Below are calculated values of volumes per atom for 10 crystals of three elements. The calculations used PET-OMAD-S in UPET 0.3.1. Unlike the other columns, the mean atomic mass follows directly from the formula.

```
crystal,structure,volume per atom (Å³),mean atomic mass (u)
Tl2BiSb,P4/mmm,29.05,185
InNiBi,half-Heusler,21.26,127
CdHg2S3,Cm,25.12,102
TaNbN,P31m,13.15,96
AgAsS,Pnma,22.80,72
Hf3Al3C5,P6_3/mmc,11.75,61
LuAl3C3,P6_3/mmc,11.97,42
ScNbO4,P-4m2,10.42,34
ZrSi5C6,R3,11.19,25
Al5GaN6,Pm,10.64,24
```

The largest volume per atom here is 29.05 Å³, for Tl2BiSb. The smallest is 10.42 Å³, for ScNbO4. Sorting by mean atomic mass roughly sorts by volume per atom in the same direction. The match is not exact.

InNiBi and CdHg2S3 do not fit the tendency. The mean atomic mass is 127 u for InNiBi and 102 u for CdHg2S3. The volume per atom is 21.26 Å³ for InNiBi and 25.12 Å³ for CdHg2S3, so the volume per atom of InNiBi is smaller. Split the table into the 3 crystals that contain aluminium and the rest. The mean volume per atom is 11.45 Å³ for the first group and 19.00 Å³ for the second.